For 12 germanium-doped crystals that contain tellurium, the substitution energy, change in volume per atom and distance to the site's neighbours were calculated with MACE-MPA-0+D3(BJ), using MACE 0.3.16. The results are given in the table below.

```
crystal      crystal structure                                                                 defect  substitution energy (eV)  change in volume (%)  mean distance to neighbours (Å)
Al4Te2SeS                 P3m1                                             Ge-doped, cell of 32 atoms                      1.01                 0.487                            2.502
Al4TeSe2S                 P3m1  Ge-doped, +0.75% biaxial strain in the (0001) plane, cell of 32 atoms                      0.97                −0.524                            2.488
Al4TeSeS2                 P3m1                                             Ge-doped, cell of 32 atoms                      0.97                 0.050                            2.480
HgTe               zinc blende                                             Ge-doped, cell of 32 atoms                      0.96                 1.017                            2.928
GaTe                     P-6m2                                             Ge-doped, cell of 32 atoms                      0.85                 0.139                            2.667
Ga3Te2Se                  C2/m                                             Ge-doped, cell of 36 atoms                      0.78                 0.147                            2.554
Bi2Sb2Te3S3                R3m                                             Ge-doped, cell of 30 atoms                      0.44                −1.240                            2.844
Bi2Sb2Te5S                  Cm                                             Ge-doped, cell of 30 atoms                      0.15                −0.615                            3.070
Sb2TeSe2                   R3m                                             Ge-doped, cell of 35 atoms                      0.10                −0.576                            2.903
BiSbTe3                    R3m                                             Ge-doped, cell of 35 atoms                      0.08                −0.624                            3.075
Sb2TeSeS                  P2/m                                             Ge-doped, cell of 40 atoms                      0.06                −0.954                            2.851
Sb2Te2S                     P1                                             Ge-doped, cell of 30 atoms                      0.02                −1.233                            2.481
```

The substitution energy broadly follows the change in volume per atom: where the change in volume per atom is larger, the substitution energy is mostly higher too. An exception is found in Ge-doped Ga3Te2Se and Ge-doped Al4TeSe2S: although the change in volume per atom of Ge-doped Ga3Te2Se is larger (0.147 % against −0.524 %), its substitution energy is lower than that of Ge-doped Al4TeSe2S (0.78 eV against 0.97 eV). Although the change in volume per atom of Ge-doped Bi2Sb2Te3S3 (−1.240 %) is close to that of Ge-doped Sb2Te2S (−1.233 %), their substitution energy differs clearly: 0.44 eV against 0.02 eV. Of all crystals listed, Ge-doped HgTe has the largest change in volume per atom (1.017 %), while Ge-doped Bi2Sb2Te3S3 has the smallest (−1.240 %). For the 6 crystals that contain antimony, the change in volume per atom averages −0.874 %. The other crystals average 0.219 %. The defects are neutral, and their energies refer to atoms exchanged with the pure elements.